### Crystals of space group Pbcn that contain oxygen: lattice parameter c, mean nearest-neighbour distance and bulk modulus

The table lists lattice parameter c, mean nearest-neighbour distance and bulk modulus for 10 crystals of space group Pbcn that contain oxygen. All values were obtained from MACE-MPA-0 calculations in MACE.

| crystal | c (Å) | mean nearest-neighbour distance (Å) | bulk modulus (GPa) |
|---|---|---|---|
| Ga2O3 | 5.1689 | 1.96 | 201.2 |
| NbAlO4 | 4.8219 | 1.90 | 208.0 |
| ZnTe2O5 | 6.0950 | 1.94 | 60.5 |
| Y2O3 | 5.9303 | 2.25 | 142.6 |
| Sc2O3 | 5.5233 | 2.08 | 171.4 |
| ScTaO4 | 5.0474 | 1.98 | 193.6 |
| YTaO4 | 5.2094 | 2.00 | 169.1 |
| SnO2 | 5.2879 | 2.06 | 175.9 |
| In2O3 | 5.6942 | 2.17 | 156.1 |
| Al2O3 | 4.9722 | 1.87 | 236.4 |

With 236.4 GPa, the bulk modulus of Al2O3 is the highest in the set. At the other end, ZnTe2O5 has 60.5 GPa. The data show a tendency for lattice parameter c to be smaller where bulk modulus is higher. For Ga2O3 and ScTaO4, the trend is reversed: 201.2 GPa against 193.6 GPa in bulk modulus, but 5.1689 Å against 5.0474 Å in lattice parameter c, so the lattice parameter c of Ga2O3 is larger.